We calculated the volume per atom and density of 7 crystals of two elements with PBE as implemented in the unnamed plane-wave code, and the values are collected in the table. The values of mean atomic mass were taken from the formulas and were not part of the computed results.

```
crystal            volume per atom (Å³)  mean atomic mass (u)  density (g/cm³)
K3Eu (Fm-3m)                       66.0                  67.3             1.69
Nb3Ag (ReO3 type)                  31.1                  96.6             5.17
In2As3 (P-3m1)                     29.0                  90.9             5.21
LiSb2 (P6/mmm)                     26.0                  83.5             5.32
CdSe (P4/mmm)                      24.4                  95.7             6.52
Zn2P (I4/mmm)                      15.9                  53.9             5.62
HgH2 (Pn-3m)                       13.6                  67.5             8.24
```

Crystals with a higher density generally had a smaller volume per atom, although the trend was not strict. For CdSe and Zn2P, the relation was reversed: CdSe had the higher density (6.52 g/cm³, compared with 5.62 g/cm³), yet its volume per atom (24.4 Å³) was larger than that of Zn2P (15.9 Å³). Although CdSe has the larger volume per atom, it is the denser of the two because its atoms are heavier on average, with a mean atomic mass of 95.7 u against 53.9 u for Zn2P.